Here 9 crystals that contain vanadium are compared by their bulk modulus and shear modulus, each value calculated with PBEsol as implemented in the unnamed plane-wave code.

| crystal | structure | bulk modulus (GPa) | shear modulus (GPa) |
|---|---|---|---|
| NbVN2 | P-62m | 343.1 | 230.4 |
| TaNbVC3 | I4mm | 318.8 | 216.7 |
| HfV3CN3 | P4mm | 286.4 | 165.3 |
| ZrNbV2N4 | P4/mmm | 280.3 | 154.4 |
| NbV5Ni2 | P-4m2 | 211.8 | 96.4 |
| Nb5V2 | C2/m | 182.0 | 25.6 |
| HfV2 | cubic Laves | 155.5 | 4.4 |
| VGaC2 | P3m1 | 135.8 | 34.1 |
| RbV2O5 | Pmmn | 43.4 | 26.3 |

Of all entries, NbVN2 shows the highest bulk modulus (343.1 GPa), while RbV2O5 shows the lowest (43.4 GPa). Next, set bulk modulus against shear modulus. On the whole, the crystals with a higher bulk modulus are those with a higher shear modulus. Compare Nb5V2 with VGaC2. With 182.0 GPa against 135.8 GPa, Nb5V2 has the higher bulk modulus, and still its shear modulus is lower: 25.6 GPa against 34.1 GPa. Likewise, compare HfV2 with RbV2O5. The bulk modulus of HfV2 is higher (155.5 GPa versus 43.4 GPa), and still its shear modulus of 4.4 GPa is lower than that of RbV2O5, which is 26.3 GPa. If only the 3 crystals that contain nitrogen are taken, the mean bulk modulus is 303.3 GPa. Without them it is 174.6 GPa. Keep in mind that some of these crystals exist only on paper, and calculations like these do not tell us whether all of them can be made.